### Results for crystals that contain manganese: degree of spin polarisation near the Fermi level and net spin moment per atom

For this part of the work we calculated the degree of spin polarisation near the Fermi level and net spin moment per atom of 8 crystals that contain manganese, using r2SCAN as implemented in the unnamed code, and the results are collected in the table below. All calculations start from structures that had previously been relaxed with LDA.

| crystal | structure | degree of spin polarisation (%) | net moment per atom (μB) |
|---|---|---|---|
| MnRhP4 | P2/m | 39.9 | 0.03 |
| Mn2CoRu | Pmmm | 36.2 | 1.87 |
| Mn2SeO | I-4m2 | 31.3 | 1.92 |
| MnZnS2 | P4/mmm | 27.6 | 1.19 |
| Mn6ZnGeC2 | P4/mmm | 27.1 | 1.27 |
| NbMnGe | P-62m | 12.9 | 0.94 |
| La2Mn3AuSi4 | P-4m2 | 4.0 | 0.77 |
| CaMn2AsP | P3m1 | 2.2 | 0.98 |

As far as this table shows, the net spin moment per atom and the degree of spin polarisation near the Fermi level vary independently of each other. Of all the entries, Mn2SeO shows the largest net spin moment per atom, namely 1.92 μB, and MnRhP4 the smallest, namely 0.03 μB.